### Formation energy, transverse speed of sound and bulk modulus for a set of crystals that contain sodium

The table lists the formation energy, transverse speed of sound and bulk modulus of 15 crystals that contain sodium. All values were calculated with PET-MAD-S 1.6 in UPET.

| crystal | structure | formation energy (eV/atom) | transverse speed of sound (km/s) | bulk modulus (GPa) |
|---|---|---|---|---|
| NaCuICl | P4/mmm | -1.02 | 1.9 | 35 |
| KNa3Au8 | P3m1 | -0.34 | 1.5 | 71 |
| NaMgF3 | Pnma | -3.54 | 3.9 | 79 |
| NaCu3S2 | C2/m | -0.53 | 1.9 | 49 |
| Na2Mg2CS | P4mm | -0.38 | 3.6 | 45 |
| NaY2Zn8In | Pmm2 | -0.29 | 2.1 | 62 |
| NaAsTeSe | R3m | -0.50 | 1.7 | 37 |
| NaIn3 | Cu3Au type | -0.17 | 1.5 | 32 |
| NaAuSe | P6_3/mmc | -0.65 | 1.3 | 41 |
| Na3SI | Pm-3m | -1.36 | 2.2 | 19 |
| Na6BiSb | P-6m2 | -0.54 | 1.8 | 20 |
| Na2InBr2Cl | P3m1 | -1.57 | 1.7 | 22 |
| NaAu2 | cubic Laves | -0.37 | 1.6 | 74 |
| NaAgF2 | P3m1 | -2.06 | 1.4 | 59 |
| Na2AgAs | Cmcm | -0.48 | 2.0 | 29 |

The bulk modulus ranges from 19 GPa for Na3SI to 79 GPa for NaMgF3. No clear trend connects the bulk modulus with the formation energy in this set. The 3 crystals that contain gold have a mean bulk modulus of 62 GPa. The others have a mean of 41 GPa.